The table lists the distance to the site's neighbours and change in volume per atom of 20 point defects in crystals that contain aluminium, all calculated with CHGNet 0.3.0 in the chgnet package.

```
crystal	crystal structure	defect	mean distance to neighbours (Å)	change in volume (%)
InAlN2	P3m1	Si-doped, +1.5% biaxial strain in the (0001) plane, cell of 36 atoms	1.7982	-2.15
Al5In3N8	Pm	Ge-doped, cell of 32 atoms	1.9270	-2.10
Al3Sb2As	P3m1	Si-doped, cell of 36 atoms	2.4769	-1.24
Al2In3AsP4	Cm	Ti-doped, cell of 30 atoms	2.4033	-1.09
Al2GaAs3	P3m1	S-doped, cell of 24 atoms	2.4931	-0.91
AlGa4As5	R3m	Fe-doped, cell of 30 atoms	2.2624	-0.77
CeAl2	cubic Laves	Ga-doped, cell of 24 atoms	2.8070	-0.21
Al2Ru	Fddd	12.5% Mn	2.6577	-0.15
Nb2AlC	P6_3/mmc	12.5% Ga	3.0030	-0.10
Al3As2P	P3m1	S-doped, cell of 24 atoms	2.4400	0.02
AlGaS3	C2/m	25% Ge	2.3455	0.46
AlP	wurtzite	5.56% Sn	2.5638	0.55
HgAl2Se4	C2	10% Sn, +3% biaxial strain in the (110) plane	2.6263	0.88
Sc3AlInN5	Cm	Hf-doped, cell of 30 atoms	2.2166	1.02
Al2Ga2InAs5	R3m	Sn-doped, cell of 40 atoms	2.6632	1.02
ScAl2InO6	R3	Ti-doped, cell of 40 atoms	2.0063	1.21
Sc4AlN5	R-3m	Sn-doped, cell of 40 atoms	2.2073	2.26
AlNi	CsCl type	12.5% Hf	2.6308	4.51
AlRu	CsCl type	25% Sb	2.6480	6.02
Al7InN8	P3m1	14.3% Cd	2.2217	6.47
```

Across the table, the change in volume per atom and the distance to the site's neighbours vary without a clear connection. The change in volume per atom spans from −2.15 % for Si-doped InAlN2 to 6.47 % for Al7InN8 with 14.3% Cd.